The table lists elastic constant C12, shear modulus, density and elastic constant C11 for 18 crystals that contain copper, calculated at the PET-MAD-S 1.6 level with UPET 0.3.1.

| crystal | structure | C12 (GPa) | shear modulus (GPa) | density (g/cm³) | C11 (GPa) |
|---|---|---|---|---|---|
| ScCuTe2 | I-42d | 43.32 | 7.22 | 4.98 | 56.1 |
| InCuSe2 | P-4m2 | 30.88 | 21.22 | 5.68 | 96.5 |
| AlCu2Ag | F-43m | 123.57 | 29.15 | 8.01 | 129.0 |
| In2CuPS2 | I-4m2 | 34.14 | 26.93 | 4.75 | 118.5 |
| Al4CuMo | I4/mmm | 79.63 | 53.39 | 4.23 | 121.0 |
| CuAu2Sn3 | P6_3/mcm | 82.62 | 15.09 | 10.44 | 94.5 |
| ZnCu6 | R-3m | 87.16 | 49.93 | 9.00 | 212.2 |
| InCuAg2 | I-4m2 | 84.31 | 17.75 | 9.72 | 95.5 |
| Al5Cu | P-3m1 | 71.64 | 26.02 | 3.62 | 137.8 |
| CdCu | CsCl type | 89.05 | 28.66 | 9.30 | 105.7 |
| InCu3 | Cu3Au type | 96.93 | 45.76 | 9.16 | 147.7 |
| Cu3AgGe4P4S4 | R3m | 49.02 | 32.28 | 4.47 | 115.7 |
| TiZnCu2S4 | I-42m | 78.59 | 21.04 | 4.07 | 100.0 |
| Mg2Cu5 | I4/mmm | 87.68 | 34.24 | 6.42 | 101.8 |
| ZnCu | NiAs type | 93.39 | 51.22 | 8.56 | 168.6 |
| Al6Cu2Ru | P-3m1 | 79.65 | 48.70 | 4.43 | 173.1 |
| GaCuO2 | R-3m | 89.05 | 68.01 | 6.29 | 252.2 |
| Cu3AuSn4 | P-3m1 | 77.17 | 28.42 | 9.08 | 112.8 |

Among these crystals, GaCuO2 shows the highest shear modulus and ScCuTe2 the lowest, with 68.01 GPa and 7.22 GPa. Crystals with a higher shear modulus mostly have a higher elastic constant C11 as well. Counter to this, the elastic constant C11 of Mg2Cu5 (101.8 GPa) is lower than that of Al5Cu (137.8 GPa), although Mg2Cu5 has the higher shear modulus (34.24 GPa against 26.02 GPa).